Volume per atom and shear modulus of crystals that contain magnesium

Here we have 16 crystals that contain magnesium, and for each one the table lists the volume per atom and shear modulus, all calculated with PBEsol in VASP.

| crystal | volume per atom (Å³) | shear modulus (GPa) |
|---|---|---|
| Mg4ZnO5 (I4/m) | 9.41 | 113 |
| Mg4TiSiO8 (F-43m) | 9.98 | 94 |
| Mg4TiSnO8 (P2/m) | 10.65 | 90 |
| Mg4HfN4 (P-43m) | 12.95 | 75 |
| Mg2Ni3N (R-3m) | 11.40 | 56 |
| LiMgAlF6 (P312) | 9.84 | 55 |
| Li4Mg4As3P (P-43m) | 18.98 | 39 |
| MgSnSeS (R3m) | 22.23 | 31 |
| Mg2Sc6C (Fm-3m) | 21.28 | 28 |
| Mg2AlAgS4 (I-42m) | 21.59 | 19 |
| MgZn2Cd2Te5 (Imm2) | 31.45 | 16 |
| MgHgS2 (P3m1) | 24.00 | 16 |
| Mg3Hg2Se5 (I-4m2) | 27.27 | 15 |
| MgHg (CsCl type) | 20.31 | 14 |
| MgTlBi (P4/nmm) | 29.54 | 10 |
| CaMg2CdTe4 (Cm) | 35.90 | 7 |

Of all the crystals here, CaMg2CdTe4 gives the largest volume per atom, 35.90 Å³, and Mg4ZnO5 the smallest volume per atom, 9.41 Å³. There's a trend here: go to a larger volume per atom and the shear modulus tends to be lower.

One exception is MgSnSeS against MgHg: MgSnSeS has the larger volume per atom (22.23 Å³ against 20.31 Å³), yet its shear modulus is higher, 31 GPa against 14 GPa. If you put Mg4TiSnO8 next to LiMgAlF6, you see the tendency fail again. The volume per atom of Mg4TiSnO8 is larger (10.65 Å³ against 9.84 Å³), but its shear modulus (90 GPa) is higher than that of LiMgAlF6 (55 GPa). Here's one grouping: 3 crystals that contain oxygen, with a mean volume per atom of 10.01 Å³, and the others, with a mean of 22.06 Å³.